**Mean nearest-neighbour distance, formation energy and density calculated for crystals of space group R3m**

Below are the calculated mean nearest-neighbour distance, formation energy and density of 9 crystals of space group R3m. All values come from LDA calculations in VASP 6.6.1.

| crystal | mean nearest-neighbour distance (Å) | formation energy (eV/atom) | density (g/cm³) |
|---|---|---|---|
| SnPbBi2 | 3.134 | 0.099 | 9.856 |
| BiSbTeSe2 | 2.920 | −0.260 | 7.302 |
| SbAs3 | 2.629 | 0.008 | 6.388 |
| Sn4Se3S5 | 2.592 | −0.433 | 5.095 |
| Al4TeSe2S | 2.459 | −0.618 | 3.598 |
| Ga5SbAs2P2 | 2.394 | −0.272 | 5.110 |
| GePb5C4 | 2.314 | 1.326 | 9.505 |
| Ga4Sb2AsN | 2.307 | 0.015 | 5.763 |
| ZrTiC | 2.155 | −0.651 | 5.797 |

SnPbBi2 shows the highest density in the table, 9.856 g/cm³, while Al4TeSe2S shows the lowest, 3.598 g/cm³. As a tendency, the density is higher for the crystals with a higher formation energy. Sn4Se3S5 does not follow this tendency: its formation energy is higher than that of ZrTiC (−0.433 eV/atom compared with −0.651 eV/atom), yet its density is lower (5.095 g/cm³ compared with 5.797 g/cm³).